## Calculated density and volume per atom for crystals of two elements

This table collects calculated density and volume per atom for 13 crystals of two elements. The method throughout is RPBE, and the program is the unnamed code. The mean atomic mass needs no calculation of this kind, since it is fixed by the formula of each crystal.

| crystal | structure | density (g/cm³) | mean atomic mass (u) | volume per atom (Å³) |
|---|---|---|---|---|
| PbSe | CsCl type | 8.443 | 143.09 | 28.14 |
| PbSe | rock salt | 7.613 | 143.09 | 31.21 |
| SnTe3 | Fm-3m | 6.958 | 125.38 | 29.92 |
| NaBi | P4/mmm | 6.375 | 115.98 | 30.21 |
| SnSe | rock salt | 5.711 | 98.84 | 28.74 |
| GeSe | rock salt | 5.374 | 75.80 | 23.42 |
| ZnSe | zinc blende | 4.894 | 72.18 | 24.49 |
| TiAl | CsCl type | 3.748 | 37.42 | 16.58 |
| Mg3Co | Fm-3m | 3.017 | 32.96 | 18.14 |
| TiAl3 | I4/mmm | 3.285 | 32.20 | 16.28 |
| ScAl3 | Cu3Au type | 2.948 | 31.48 | 17.73 |
| TiC | rock salt | 4.799 | 29.94 | 10.36 |
| MgS | zinc blende | 1.965 | 28.18 | 23.82 |

The density ranges from 1.965 g/cm³ for MgS to 8.443 g/cm³ for PbSe (CsCl type). Broadly, the density follows the mean atomic mass: a higher mean atomic mass mostly goes with a higher density.

Mg3Co and TiC show an exception. The mean atomic mass is higher for Mg3Co (32.96 u, against 29.94 u for TiC), yet the density of Mg3Co is lower: 3.017 g/cm³ against 4.799 g/cm³. Mg3Co is less dense than TiC even though its atoms are heavier. The reason is that they take up more room, 18.14 Å³ per atom against 10.36 Å³, and density is the mean atomic mass divided by the volume per atom. The density rises at every step along GeSe 5.374 g/cm³, SnSe 5.711 g/cm³, PbSe (rock salt) 7.613 g/cm³. In this series one element is replaced by the next one down its group, and nothing else changes. A mean density of 6.407 g/cm³ is found for the 5 crystals that contain selenium, against 4.137 g/cm³ for all other crystals in the table.